The table below lists the longitudinal speed of sound, formation energy and elastic constant C11 of 10 crystals that contain tantalum, calculated with MACE-MPA-0 in MACE 0.3.16.

| crystal | structure | longitudinal speed of sound (km/s) | formation energy (eV/atom) | C11 (GPa) |
|---|---|---|---|---|
| Ta2NbSiC2 | I4mm | 5.684 | -0.319 | 366.9 |
| TaAlPb2O6 | Fm-3m | 5.362 | -2.363 | 243.4 |
| Ta2NbRu3 | P4/mmm | 4.654 | -0.286 | 295.0 |
| TaC | rock salt | 6.833 | -0.640 | 746.0 |
| Li2TaSbO6 | R3 | 6.252 | -2.338 | 227.5 |
| TiTaRuW | F-43m | 5.281 | -0.117 | 377.5 |
| TaAlO4 | I4_1/amd | 6.943 | -3.005 | 463.5 |
| TiTaCo | P3m1 | 4.203 | -0.012 | 190.9 |
| ZrTaCu | I4mm | 3.921 | 0.027 | 166.9 |
| TaVRuW | F-43m | 5.468 | -0.116 | 426.7 |

The longitudinal speed of sound ranges from 3.921 km/s for ZrTaCu up to 6.943 km/s for TaAlO4. We can see a general tendency here: where the longitudinal speed of sound is higher, the formation energy is mostly lower. Ta2NbSiC2 is one case that doesn't fit. Its longitudinal speed of sound of 5.684 km/s is higher than the 5.362 km/s of TaAlPb2O6. Its formation energy of -0.319 eV/atom is higher than the -2.363 eV/atom of TaAlPb2O6. We see the same kind of departure in TaVRuW and Ta2NbRu3. Of the two, TaVRuW has the higher longitudinal speed of sound, with 5.468 km/s against 4.654 km/s for Ta2NbRu3, and yet the formation energy of TaVRuW, -0.116 eV/atom, is higher than that of Ta2NbRu3, -0.286 eV/atom.